# Crystals that contain cadmium, computed minimum direct gaps

The table below lists the minimum direct gaps of 11 crystals that contain cadmium, calculated with HSE06 in VASP 6.6.1. Prior to these calculations, all structures had been relaxed using PBE. The mean atomic mass is not a product of the calculations. It is fixed by the chemical formula.

| crystal | structure | minimum direct gap (eV) | mean atomic mass (u) |
|---|---|---|---|
| Cs2CdFeC6N6 | Fm-3m | 5.8 | 36.89 |
| ZnCdGe2O6 | R3 | 3.5 | 41.90 |
| CdSbS2Cl | Pnma | 2.5 | 66.75 |
| CdSn2S3 | P-3m1 | 0.6 | 74.33 |
| CdBi2S4 | I-42d | 1.9 | 94.09 |
| CdSe | zinc blende | 1.4 | 95.69 |
| MgZn2CdTe4 | Pm | 2.0 | 97.23 |
| CdPbSeS | P6_3mc | 2.0 | 107.66 |
| Cd5Te4S | R3m | 1.1 | 110.45 |
| CdPbTeSe | R3m | 1.3 | 131.55 |
| HgCdTe2 | P3m1 | 0.4 | 142.05 |

Crystals with a larger minimum direct gap tend to have a lower mean atomic mass. The tendency does not hold for CdPbSeS and CdSn2S3. Although the minimum direct gap of CdPbSeS is larger (2.0 eV, compared with 0.6 eV), its mean atomic mass of 107.66 u is higher than the 74.33 u of CdSn2S3. Cs2CdFeC6N6 shows the largest minimum direct gap, 5.8 eV, whereas HgCdTe2 shows the smallest, 0.4 eV. Of the crystals in the table, 4 contain tellurium. Their mean minimum direct gap is 1.2 eV, while that of the other crystals is 2.5 eV.